### Comparison of crystals with the half-Heusler structure by elastic constant C44, transverse speed of sound, longitudinal speed of sound and density

This entry collects 8 crystals with the half-Heusler structure. For each one, the elastic constant C44, transverse speed of sound, longitudinal speed of sound and density were calculated with r2SCAN, and the runs were done in the unnamed plane-wave code.

```json
[
  {"crystal": "TiNiGe", "C44 (GPa)": 104, "transverse speed of sound (km/s)": 3.75, "longitudinal speed of sound (km/s)": 6.5, "density (g/cm³)": 6.710},
  {"crystal": "LiZnAs", "C44 (GPa)": 52, "transverse speed of sound (km/s)": 3.14, "longitudinal speed of sound (km/s)": 5.1, "density (g/cm³)": 4.750},
  {"crystal": "AlCuRh", "C44 (GPa)": 4, "transverse speed of sound (km/s)": 0.86, "longitudinal speed of sound (km/s)": 4.7, "density (g/cm³)": 7.160},
  {"crystal": "ScPtSb", "C44 (GPa)": 68, "transverse speed of sound (km/s)": 2.54, "longitudinal speed of sound (km/s)": 4.7, "density (g/cm³)": 9.375},
  {"crystal": "YNiBi", "C44 (GPa)": 46, "transverse speed of sound (km/s)": 2.49, "longitudinal speed of sound (km/s)": 4.3, "density (g/cm³)": 8.829},
  {"crystal": "AlGaAu", "C44 (GPa)": 43, "transverse speed of sound (km/s)": 1.86, "longitudinal speed of sound (km/s)": 4.1, "density (g/cm³)": 8.894},
  {"crystal": "YPdBi", "C44 (GPa)": 43, "transverse speed of sound (km/s)": 2.16, "longitudinal speed of sound (km/s)": 4.0, "density (g/cm³)": 8.981},
  {"crystal": "YPtBi", "C44 (GPa)": 46, "transverse speed of sound (km/s)": 2.05, "longitudinal speed of sound (km/s)": 3.8, "density (g/cm³)": 10.871}
]
```

There is a general tendency for a higher density to go with a lower longitudinal speed of sound. Do not expect it to hold for every pair. A case that breaks the pattern is ScPtSb. Its density of 9.375 g/cm³ is higher than the 8.894 g/cm³ of AlGaAu, and yet its longitudinal speed of sound, at 4.7 km/s, is higher than the 4.1 km/s of AlGaAu.

Along the series YNiBi 4.3 km/s, YPdBi 4.0 km/s, YPtBi 3.8 km/s, only one element changes, moving down a group of the periodic table, and the longitudinal speed of sound falls at every step. The highest longitudinal speed of sound in the table belongs to TiNiGe, at 6.5 km/s. At the other end, YPtBi has the lowest longitudinal speed of sound, at 3.8 km/s.